Calculated defect formation energy and maximum shift of a host atom for gallium interstitials

In this experiment 14 gallium interstitials were calculated with PBE in VASP, and their defect formation energy and maximum shift of a host atom are set out below.

```
crystal,crystal structure,defect,defect formation energy (eV),max. shift of a host atom (Å)
Al6GaAs6P,Imm2,"Ga interstitial, cell of 29 atoms",2.62,1.70
ScGaCu2O4,P-3m1,"Ga interstitial, cell of 33 atoms",2.50,1.69
GaAgO2,P6_3/mmc,"Ga interstitial, cell of 33 atoms",2.41,1.41
GaIn2N3,P3m1,"Ga interstitial, cell of 37 atoms",3.61,1.32
Ga2CO,P3m1,"Ga interstitial, cell of 37 atoms",1.97,1.18
GaInN2,R3m,"Ga interstitial, cell of 29 atoms",5.01,1.14
Sr2GaIn2Pb,P3m1,"Ga interstitial, cell of 25 atoms",0.13,0.80
Ga3AlN4,P3m1,"Ga interstitial, cell of 33 atoms",9.08,0.62
ScGaInN3,P3m1,"Ga interstitial, cell of 25 atoms",5.03,0.44
GaAlP2,R3m,"Ga interstitial, cell of 29 atoms",3.48,0.29
Ga3BiP2,I-4m2,"Ga interstitial, cell of 31 atoms",1.48,0.23
GaP,R-3m,"Ga interstitial, cell of 29 atoms",2.72,0.21
GaInAsN,R3m,"Ga interstitial, −1% biaxial strain in the (0001) plane, cell of 29 atoms",2.64,0.21
Ga3InSb2As2,Pm,"Ga interstitial, cell of 33 atoms",1.18,0.20
```

The defect formation energy and the maximum shift of a host atom show no evident connection here. Averaged over the 3 crystals that contain oxygen, the maximum shift of a host atom is 1.43 Å, against 0.65 Å for the others.

The defects are neutral, and their energies refer to atoms exchanged with the pure elements.